I ran PET-OMat-S calculations in UPET for 10 crystals of space group P4/mmm, and the table below gives the elastic constant C11, Debye temperature, mean nearest-neighbour distance and density that came out of them.

| crystal | C11 (GPa) | elastic Debye temperature (K) | mean nearest-neighbour distance (Å) | density (g/cm³) |
|---|---|---|---|---|
| ZrHfCN | 449.8 | 582.22 | 2.3099 | 9.95 |
| MnCo3 | 194.6 | 437.41 | 2.4509 | 8.43 |
| InNiCu2 | 161.6 | 310.95 | 2.6486 | 9.07 |
| TiNi2W | 315.4 | 357.58 | 2.6584 | 10.88 |
| AlRu2Mo3 | 397.9 | 416.17 | 2.7186 | 9.58 |
| Hf2NiRu | 262.2 | 277.60 | 2.7742 | 12.96 |
| TiAl2Ag | 169.6 | 423.56 | 2.8131 | 5.36 |
| Hg2Pd | 98.1 | 150.85 | 2.8423 | 12.02 |
| SnPbSe2 | 75.5 | 195.11 | 3.0716 | 6.93 |
| Pb2TeS | 76.5 | 182.07 | 3.1557 | 7.56 |

- The elastic constant C11 ranges from 75.5 GPa for SnPbSe2 up to 449.8 GPa for ZrHfCN.
- The elastic constant C11 tends to move opposite to the mean nearest-neighbour distance, in the sense that crystals whose mean nearest-neighbour distance is larger mostly have a lower elastic constant C11.
- Not every pair fits, though. AlRu2Mo3 has a mean nearest-neighbour distance of 2.7186 Å and MnCo3 one of 2.4509 Å, so AlRu2Mo3 is the one with the larger mean nearest-neighbour distance, and still its elastic constant C11 of 397.9 GPa is higher than the 194.6 GPa of MnCo3.
- A similar mean nearest-neighbour distance does not guarantee a similar elastic constant C11: InNiCu2 and TiNi2W have mean nearest-neighbour distances of 2.6486 Å and 2.6584 Å but elastic constants C11 of 161.6 GPa and 315.4 GPa.